Films that contain selenium, with computed electron affinity, mean nearest-neighbour distance and surface energy

For 10 films that contain selenium, the electron affinity, mean nearest-neighbour distance and surface energy were calculated with PBE, using VASP, and the results are collected in the following table.

```
crystal,crystal structure,film,electron affinity (eV),mean nearest-neighbour distance (Å),surface energy (J/m²)
Zn3Cd2SeS4(11-20),R3m,4.0 Å,3.634,2.3453,0.24
Mg2SeS(11-20),P3m1,8.3 Å,3.301,2.4415,0.45
Zn2TeSe(11-20),R3m,8.4 Å,3.781,2.4884,0.22
Cd3TeSeS(010),Imm2,4.4 Å,3.783,2.5861,0.20
Sb4Te3Se3(010),C2/m,8.3 Å,3.986,2.6901,0.18
Mg5Te3Se2(100),C2/m,18.3 Å,3.979,2.7528,0.31
CsRbAu2Se2(010),Amm2,3.6 Å,2.507,2.7905,0.17
Pb2SeS(11-20),R-3m,8.6 Å,3.423,2.7921,0.24
Na2Se(110),antifluorite,9.7 Å,2.594,2.8929,0.33
Pb6Se5S(010),C2/m,19.7 Å,4.191,2.9671,0.33
```

For the crystals listed here, the mean nearest-neighbour distance cannot be predicted from the electron affinity in any clear way. The table may be divided into the 4 crystals that contain tellurium and the others. The mean electron affinity is 3.882 eV in the first group and 3.275 eV in the second.